In the following table, 10 crystals that contain copper are compared by their elastic constant C33, effective electron mass and Poisson's ratio. These values come from calculations with r2SCAN in VASP.

| crystal | structure | C33 (GPa) | electron mass (mₑ) | Poisson's ratio |
|---|---|---|---|---|
| GaCuSe2 | I-42d | 98.0 | 0.08 | 0.300 |
| CuInS2 | P-4m2 | 92.7 | 0.08 | 0.335 |
| Cu2HgI4 | I-42m | 24.4 | 0.24 | 0.308 |
| BaCu2S2 | I4/mmm | 115.0 | 0.29 | 0.293 |
| Ga2CuAgO4 | P-6m2 | 485.5 | 0.45 | 0.347 |
| GaCuO2 | R-3m | 509.4 | 0.48 | 0.334 |
| InCuO2 | R-3m | 355.0 | 0.49 | 0.370 |
| Sc2CuAgO4 | P-6m2 | 372.2 | 0.85 | 0.364 |
| TiCdCu2Se4 | I-42m | 80.5 | 0.86 | 0.380 |
| Mg2ScCuS4 | I-42m | 83.9 | 1.00 | 0.370 |

CuInS2 and GaCuO2 have nearly the same Poisson's ratio (0.335 and 0.334), but their effective electron mass is clearly different, 0.08 mₑ for CuInS2 and 0.48 mₑ for GaCuO2. The Poisson's ratio and the effective electron mass seem to follow each other: in most cases, a crystal with a higher Poisson's ratio also has a larger effective electron mass. CuInS2 and BaCu2S2 go against this tendency. CuInS2 has the higher Poisson's ratio of the two (0.335 against 0.293), but its effective electron mass (0.08 mₑ) is smaller than that of BaCu2S2 (0.29 mₑ).